Calculated density of states near the Fermi level, mean nearest-neighbour distance, surface energy and work function for films with (110) faces

Logged here are 7 films with (110) faces with their density of states near the Fermi level, mean nearest-neighbour distance, surface energy and work function, computed at the r2SCAN level using the unnamed code.

| crystal | crystal structure | film | DOS within 0.2 eV of the Fermi level (states/eV per atom) | mean nearest-neighbour distance (Å) | surface energy (J/m²) | work function (eV) |
|---|---|---|---|---|---|---|
| AlRh(110) | CsCl type | 12.7 Å | 0.298 | 2.533 | 1.99 | 5.0 |
| InSn(110) | P4/mmm | 4.7 Å | 0.646 | 3.263 | 0.48 | 4.4 |
| In(110) | I4/mmm | 14.6 Å | 0.371 | 3.252 | 0.36 | 4.0 |
| TiAl(110) | P4/mmm | 4.0 Å | 1.998 | 2.726 | 1.84 | 4.0 |
| Sc2Ta2GaAs(110) | F222 | 6.8 Å | 0.649 | 2.701 | 1.98 | 3.5 |
| HfC(110) | rock salt | 9.9 Å | 0.254 | 2.209 | 3.83 | 3.4 |
| Ti(110) | fcc | 4.3 Å | 0.943 | 2.735 | 2.00 | 3.3 |

Where the surface energy is higher, the mean nearest-neighbour distance is mostly smaller, though not in every case. Compare Ti(110) and Sc2Ta2GaAs(110). Although Ti(110) has the higher surface energy (2.00 J/m², with 1.98 J/m² for Sc2Ta2GaAs(110)), its mean nearest-neighbour distance is larger, at 2.735 Å against 2.701 Å. The highest surface energy in the table belongs to HfC(110) (3.83 J/m²), and the lowest to In(110) (0.36 J/m²).